Calculated formation energy, extinction coefficient at 589 nm and refractive index at 193 nm of crystals that contain palladium

The data set covers 7 crystals that contain palladium. For each of them the table gives the formation energy, extinction coefficient at 589 nm and refractive index at 193 nm, calculated with PBEsol in GPAW 26.7.0.

```
crystal    structure  formation energy (eV/atom)  extinction coefficient at 589 nm  refractive index at 193 nm
Ba3PdO4       I4/mmm                      -2.063                               0.0                        1.89
Ba2PdPbO4     I4/mmm                      -1.722                               1.8                        1.86
BaPdPb2O4     I4/mmm                      -1.145                               0.8                        1.18
Co2CuPdO4       P2/m                      -0.875                               2.2                        1.51
PdPb3O4       I4/mmm                      -0.765                               1.7                        1.40
Ta2Ni5Pd5       Pmmm                      -0.281                               3.7                        1.07
Nb2Ni5Pd5       Pmmm                      -0.242                               4.2                        0.99
```

The refractive index at 193 nm and the formation energy tend to run against each other: where the refractive index at 193 nm is higher, the formation energy is mostly lower. Against this tendency, the formation energy of Co2CuPdO4 (-0.875 eV/atom) is higher than that of BaPdPb2O4 (-1.145 eV/atom), although Co2CuPdO4 has a higher refractive index at 193 nm (1.51 against 1.18). I find the highest refractive index at 193 nm for Ba3PdO4 (1.89) and the lowest refractive index at 193 nm for Nb2Ni5Pd5 (0.99). Of the crystals in the table, 3 contain barium. Their mean refractive index at 193 nm is 1.64, while the others average 1.24.